The table contains 9 crystals that contain silicon together with their transverse speed of sound and maximum zone-centre phonon frequency without LO shift, which were calculated with PET-MAD-S 1.6 in UPET.

```
crystal      structure  transverse speed of sound (km/s)  max. phonon at Γ, no LO shift (cm⁻¹)
Ru3SiGe4          P3m1                              2.24                                   380
ThCu2Si2        P4/nmm                              2.25                                   337
SrZnSi3           I4mm                              2.60                                   348
Ru4Si3Ge            R3                              2.83                                   400
Zr3NbSi2Ge2         Pm                              3.49                                   349
SiGe             P-3m1                              3.58                                   484
Si3Pb3N8          R-3m                              3.71                                   788
HfTi7Si8            Pm                              4.32                                   445
WMo3Si8           Immm                              4.97                                   432
```

Si3Pb3N8 came out with the highest maximum zone-centre phonon frequency without LO shift, 788 cm⁻¹, and ThCu2Si2 with the lowest maximum zone-centre phonon frequency without LO shift, 337 cm⁻¹. I found that a higher transverse speed of sound usually went together with a higher maximum zone-centre phonon frequency without LO shift. The trend was broken by SrZnSi3 and Ru3SiGe4: although the transverse speed of sound of SrZnSi3 (2.60 km/s) was higher than that of Ru3SiGe4 (2.24 km/s), its maximum zone-centre phonon frequency without LO shift (348 cm⁻¹) was lower than that of Ru3SiGe4 (380 cm⁻¹).